The mean nearest-neighbour distance and Fermi velocity of crystals of space group Pmm2

For this report I calculated the mean nearest-neighbour distance and Fermi velocity of 15 crystals of space group Pmm2, using PBEsol in VASP, and the results are gathered in the table below.

```
crystal  mean nearest-neighbour distance (Å)  mean Fermi velocity (×10⁵ m/s)
AlCuRu2                               2.5868                             2.8
KGaTeO                                2.3121                             9.6
BSi2N                                 1.7835                             8.2
FeCo3                                 2.4478                             2.2
GaNiPd2                               2.6026                             2.7
Ti2CuPd                               2.6649                             2.5
Ti2CN                                 2.1567                             2.3
Co3Ir                                 2.4866                             2.6
ZrVSiGe                               2.6400                             3.1
ZrHf2Al                               3.0122                             2.6
ZnSnS2                                2.5438                             6.9
ZnHg2Pd                               2.7721                             8.5
FeCo2Pt                               2.5058                             2.6
TiTaC2                                2.2215                             2.8
ScNbGa2                               2.8117                             3.0
```

For these crystals, the Fermi velocity and the mean nearest-neighbour distance seem to vary independently of each other. The mean nearest-neighbour distance ranges from 1.7835 Å for BSi2N up to 3.0122 Å for ZrHf2Al.